Table of volume per atom and formation energy: crystals that contain tantalum

We ran TM calculations in VASP for 11 crystals that contain tantalum, and the table shows the resulting volume per atom and formation energy. The mean atomic mass is not a calculated result. It follows directly from the formula.

| crystal | volume per atom (Å³) | mean atomic mass (u) | formation energy (eV/atom) |
|---|---|---|---|
| ScTaN2 (P6_3/mmc) | 10.763 | 63.5 | −1.751 |
| TaPt (Pmma) | 16.027 | 188.0 | −0.602 |
| TaSiGe (F222) | 15.066 | 93.9 | −0.471 |
| TaNbCo4 (Pmma) | 12.319 | 84.9 | −0.179 |
| Ta3C2 (R-3m) | 12.625 | 113.4 | −0.712 |
| TaNbCo4 (F-43m) | 12.319 | 84.9 | −0.178 |
| Ta3WSi2 (Fmm2) | 15.499 | 130.5 | −0.566 |
| TaRh3 (Cu3Au type) | 14.425 | 122.4 | −0.605 |
| TaNb2N3 (R32) | 10.805 | 68.1 | −1.280 |
| Ta2WMoC4 (Pmm2) | 10.857 | 86.2 | −0.247 |
| TaRu3 (Cu3Au type) | 14.511 | 121.0 | −0.179 |

Looking at volume per atom and mean atomic mass side by side, most crystals with a larger volume per atom also show a higher mean atomic mass. One exception is TaSiGe. Its volume per atom is larger than that of TaRh3 (15.066 Å³ against 14.425 Å³), yet its mean atomic mass is lower (93.9 u against 122.4 u). Of the crystals in the table, 3 contain niobium. Their mean volume per atom is 11.814 Å³, while the rest average 13.722 Å³.